## Calculated densities of states near the Fermi level of crystals of two elements

We calculated the densities of states near the Fermi level of 13 crystals of two elements. The method was AM05, and the program was Elk 10.4.9. The results are in the table. The crystal structures had been relaxed with r2SCAN before these calculations. The mean atomic mass in the table followed directly from each formula.

| crystal | DOS within 0.2 eV of the Fermi level (states/eV per atom) | mean atomic mass (u) |
|---|---|---|
| Pt2Ge (P6_3/mmc) | 0.477 | 154.26 |
| LaTe (wurtzite) | 2.026 | 133.25 |
| SnTe (NiAs type) | 0.175 | 123.16 |
| PdTe (rock salt) | 0.634 | 117.01 |
| AlW (Cmmm) | 0.456 | 105.41 |
| TaAl (Cmmm) | 0.366 | 103.97 |
| TaC (rock salt) | 0.309 | 96.48 |
| HfN (rock salt) | 0.301 | 96.25 |
| WP2 (C2/m) | 0.286 | 81.93 |
| WO2 (I4_1/amd) | 0.287 | 71.95 |
| V2Ga (I4/mmm) | 0.932 | 57.20 |
| ZrN (rock salt) | 0.333 | 52.62 |
| AlNi (Cmcm) | 0.422 | 42.84 |

No clear pattern connected mean atomic mass with density of states near the Fermi level among these crystals.